### Computed surface energy and mean nearest-neighbour distance of selected films with (110) faces that contain nickel

Listed below are the surface energy and mean nearest-neighbour distance of 10 films with (110) faces that contain nickel. All values were obtained from MACE-MPA-0 calculations in MACE 0.3.16.

```
crystal	crystal structure	film	surface energy (J/m²)	mean nearest-neighbour distance (Å)
CoNi(110)	P4/mmm	3.4 Å	2.33	2.373
Zn3Ni2Cu(110)	P4/mmm	3.8 Å	1.31	2.496
Mn2NiAg(110)	P4/mmm	4.1 Å	1.35	2.521
AlNi(110)	CsCl type	8.1 Å	1.56	2.461
CoNiPd(110)	I4mm	7.3 Å	1.84	2.433
Ni4Mo(110)	I4/m	4.1 Å	2.60	2.496
NiPdSiGe(110)	Pmm2	4.7 Å	0.66	2.387
Fe2CoNi(110)	P4/mmm	6.1 Å	2.10	2.428
Ni3Se4(110)	C2/m	6.9 Å	0.46	2.324
VNiSi(110)	half-Heusler	3.9 Å	1.82	2.279
```

Among the listed crystals, the mean nearest-neighbour distance is largest for Mn2NiAg(110) (2.521 Å) and smallest for VNiSi(110) (2.279 Å). No clear relation between the surface energy and the mean nearest-neighbour distance is apparent in this table.